Films with (010) faces: electron affinity, surface energy and mean nearest-neighbour distance

Calculated with PBEsol in Quantum ESPRESSO, the electron affinity, surface energy and mean nearest-neighbour distance of 14 films with (010) faces are listed here.

| crystal | crystal structure | film | electron affinity (eV) | surface energy (J/m²) | mean nearest-neighbour distance (Å) |
|---|---|---|---|---|---|
| ZnCd3Se4(010) | Cm | 6.3 Å | 4.0 | 0.3 | 2.50 |
| GaInN2(010) | Pmc2_1 | 11.7 Å | 4.6 | 1.6 | 1.98 |
| Li2MnO2F(010) | Cc | 8.7 Å | 3.9 | 1.2 | 1.88 |
| HfO2(010) | P2_12_12 | 5.1 Å | 1.9 | 2.5 | 1.96 |
| In3SbP2(010) | Imm2 | 12.9 Å | 4.2 | 0.7 | 2.58 |
| PbSO3(010) | P2_1/m | 5.3 Å | 2.9 | 0.3 | 1.71 |
| YSc5N6(010) | Cmmm | 6.8 Å | 3.6 | 1.5 | 2.23 |
| BaCSNCl(010) | P2_1/m | 9.1 Å | 1.8 | 0.3 | 1.95 |
| Ga3InN4(010) | Cm | 6.5 Å | 4.4 | 1.6 | 1.91 |
| YScN2(010) | C2/m | 6.6 Å | 2.2 | 2.3 | 2.12 |
| Ga3InAs2P2(010) | Cm | 4.0 Å | 3.7 | 0.6 | 2.35 |
| CaLiN(010) | Pnma | 7.3 Å | 2.3 | 1.0 | 2.06 |
| HfTiO4(010) | P2_1/m | 3.8 Å | 3.5 | 0.5 | 1.85 |
| Sc3InN4(010) | C2/m | 8.0 Å | 3.4 | 2.6 | 2.14 |

GaInN2(010) has the largest electron affinity in the table, 4.6 eV. The smallest belongs to BaCSNCl(010), with 1.8 eV. Electron affinity and mean nearest-neighbour distance show no clear relation in this table. The electron affinity averages 4.2 eV among the 3 crystals that contain gallium and 3.1 eV among the rest.